The table lists the band gaps of 11 crystals that contain sulfur, calculated with HSE06@PBE in GPAW 26.7.0. All calculations start from geometries previously relaxed with PBEsol. The mean atomic mass is not a calculated result but follows directly from the chemical formula.

```
crystal,structure,band gap (eV),mean atomic mass (u)
GeSnSeS,R3m,0.3,75.59
KAg2PS4,I-42m,2.4,51.76
Cs4SeS4,P-43m,2.0,82.09
CaMgS2,P4/mmm,3.2,32.13
Zn3CdS4,Amm2,2.9,54.60
NbAg3TeS3,R3m,2.5,80.04
BaSrZn2S2O2,Amm2,3.6,56.48
Na8Se3S,Pm-3m,3.1,37.74
Ge2SeSO6,Pm,3.8,35.23
HgPb2S3,P3m1,1.0,118.53
Al2GaInS6,Cm,2.5,43.09
```

A higher mean atomic mass is, for the most part, accompanied by a smaller band gap. The tendency does not hold for BaSrZn2S2O2 compared with Al2GaInS6. Although the mean atomic mass of BaSrZn2S2O2 is higher, 56.48 u as opposed to 43.09 u, its band gap of 3.6 eV is larger than the 2.5 eV of Al2GaInS6. In terms of band gap, Ge2SeSO6 (3.8 eV) and GeSnSeS (0.3 eV) mark the two ends of the range.